For 17 crystals that contain calcium, volume per atom and density were computed at the PET-OMat-S level using UPET 0.3.1 and are summarized in the table. Unlike the other columns, the mean atomic mass follows from the chemical formula rather than from calculation.

| crystal | structure | mean atomic mass (u) | volume per atom (Å³) | density (g/cm³) |
|---|---|---|---|---|
| CaWPb2O6 | Fm-3m | 73.43 | 14.842 | 8.2 |
| CaMgMn2Bi4 | Pmm2 | 126.27 | 26.423 | 7.9 |
| CaRh2 | cubic Laves | 81.97 | 18.005 | 7.6 |
| CaSn2PbO6 | P4/mmm | 58.07 | 13.754 | 7.0 |
| SrCaCrReO6 | F-43m | 46.19 | 12.158 | 6.3 |
| SrCaTaFeO6 | F-43m | 46.05 | 12.260 | 6.2 |
| CaCoAgAs2 | I-4m2 | 71.34 | 19.017 | 6.2 |
| Ca3LaGe8 | P-4m2 | 70.02 | 24.106 | 4.8 |
| Ca2ZrFeO6 | Fm-3m | 32.32 | 12.568 | 4.3 |
| Ca4InBi | P4mm | 80.69 | 34.309 | 3.9 |
| Ca4TeSe3 | Pm-3m | 65.60 | 28.192 | 3.9 |
| CaZnSi2O6 | C2/c | 25.76 | 11.590 | 3.7 |
| CaFe2S4 | I4_1/amd | 40.00 | 18.183 | 3.7 |
| KCaCO3F | P-6m2 | 22.60 | 14.852 | 2.5 |
| CaSi2 | P4_332 | 32.08 | 21.640 | 2.5 |
| Ca3PCl3 | Pm-3m | 36.79 | 26.622 | 2.3 |
| CaC2 | I4/mmm | 21.37 | 16.096 | 2.2 |

In most cases the density is higher where the mean atomic mass is higher. For Ca4InBi and SrCaCrReO6 the trend does not hold: Ca4InBi has the higher mean atomic mass (80.69 u, 46.19 u for SrCaCrReO6), and its density of 3.9 g/cm³ is lower than the 6.3 g/cm³ of SrCaCrReO6. The volume per atom of Ca4InBi (34.309 Å³) exceeds that of SrCaCrReO6 (12.158 Å³). Because density is mean atomic mass over volume per atom, this is why Ca4InBi is less dense although its atoms are heavier. For CaRh2 and Ca4InBi, mean atomic mass agrees closely (81.97 u against 80.69 u), but density does not (7.6 g/cm³ against 3.9 g/cm³). The highest density is found for CaWPb2O6, the lowest density for CaC2.